# A comparison of maximum atomic spin moments across crystals of four elements

For 7 crystals of four elements, the maximum atomic spin moments were calculated with PBE+U using Quantum ESPRESSO 7.5, and the results are gathered in the following table. Before these calculations were carried out, the crystal structures had been relaxed with a different method, PBE. It should be kept in mind that the mean atomic mass is determined by the formula and is not an outcome of the calculations.

```
crystal             mean atomic mass (u)  max. spin moment of an atom (μB)
Li2CuMo2O8 (P-1)                    30.6                               0.7
Li2CuW2O8 (P-1)                     44.1                               0.7
V2ZnP4O14 (P-1)                     24.5                               1.5
V2CdP4O14 (P-1)                     26.8                               1.5
Sr2MnHgO4 (P4/mmm)                  61.8                               2.6
Li2Mn3NiO8 (R-3m)                   26.1                               2.8
Ti2FeNiO6 (R3)                      30.6                               3.4
```

For the crystals considered here, knowing the maximum atomic spin moment says little about the mean atomic mass, as no consistent relation between them can be seen.

Whether all of these crystals can be prepared is not something these calculations reveal, and several of them exist so far only on paper.